Here we present mean nearest-neighbour distance and surface energy for 15 films that contain indium, all calculated with SevenNet-0 in SevenNet.

```
crystal,crystal structure,film,mean nearest-neighbour distance (Å),surface energy (J/m²)
GaInO3(100),C2/m,12.9 Å,1.93,0.373
AlGaIn2N4(11-20),P3m1,8.4 Å,1.97,1.130
AlInAs2(11-20),R3m,4.2 Å,2.49,0.373
In3SbAsP(100),Imm2,11.1 Å,2.65,0.368
GaInSbAs(11-20),R3m,4.3 Å,2.55,0.315
InCu3O2(0001),R-3m,9.7 Å,1.94,0.246
ScInN2(010),Pmmn,4.6 Å,2.20,0.714
InAg3(111),Cu3Au type,12.2 Å,2.98,0.562
Al2In2S5O(100),C2,18.1 Å,2.23,0.371
InSb(10-10),wurtzite,4.0 Å,2.83,0.282
LaInO(100),P4/nmm,4.0 Å,2.54,0.625
In2TeSe(110),P4/mmm,12.2 Å,2.92,0.064
GaIn4As4P(010),Imm2,4.2 Å,2.57,0.380
GaIn2P3(100),I-4m2,8.2 Å,2.46,0.552
InBP2(11-20),P3m1,5.5 Å,2.06,-0.135
```

AlGaIn2N4(11-20) shows the highest surface energy in the table, at 1.130 J/m², while InBP2(11-20) shows the lowest, at -0.135 J/m². The surface energy does not follow the mean nearest-neighbour distance in any obvious way here. On average, the surface energy is 0.625 J/m² for the 3 crystals that contain aluminium and 0.362 J/m² for the others. A similar mean nearest-neighbour distance does not mean a similar surface energy: AlGaIn2N4(11-20) and InCu3O2(0001) have 1.97 Å and 1.94 Å, but 1.130 J/m² and 0.246 J/m².